Table of band gap and effective hole mass for crystals of three elements

Here are 15 crystals of three elements with their band gap and effective hole mass. The values come from HSE06 calculations run in VASP. Structures: relaxed earlier with PBEsol, then used as they were. The mean atomic mass column isn't a calculated result. It follows directly from the formula.

```
crystal   structure  band gap (eV)  hole mass (mₑ)  mean atomic mass (u)
Cs2PtCl6      Fm-3m            3.4            3.75                    75
KTlO           C2/m            1.9            1.29                    86
CaTiO3         Amm2            3.8            1.22                    27
Zn2GeO4      spinel            3.4            1.17                    38
CaTiN2        I-42d            3.8            1.07                    29
ScBN2          P3m1            3.2            1.06                    21
Mg2GeO4      spinel            5.1            0.92                    26
TiZnN2        I-42d            2.7            0.92                    35
TiCdN2        I-42d            2.8            0.91                    47
PbTiO3         Amm2            3.0            0.46                    61
Mg3ZnTe4         Cm            2.6            0.40                    81
Al2AsP       Pmn2_1            2.3            0.39                    40
ZnCd3Te4         Cm            1.7            0.28                   114
ZnCd3Se4      P-43m            1.7            0.28                    90
ZnCd3Te4      P-43m            1.7            0.23                   114
```

On the whole, effective hole mass goes up with band gap: where the band gap is larger, the effective hole mass tends to be larger too. Mg2GeO4 and KTlO go against this. Mg2GeO4 has the larger band gap of the two (5.1 eV against 1.9 eV), yet its effective hole mass is smaller: 0.92 mₑ against 1.29 mₑ. The largest effective hole mass belongs to Cs2PtCl6 (3.75 mₑ), the smallest to ZnCd3Te4 (P-43m) (0.23 mₑ). For the 3 crystals that contain tellurium, the effective hole mass averages 0.30 mₑ. The others average 1.12 mₑ.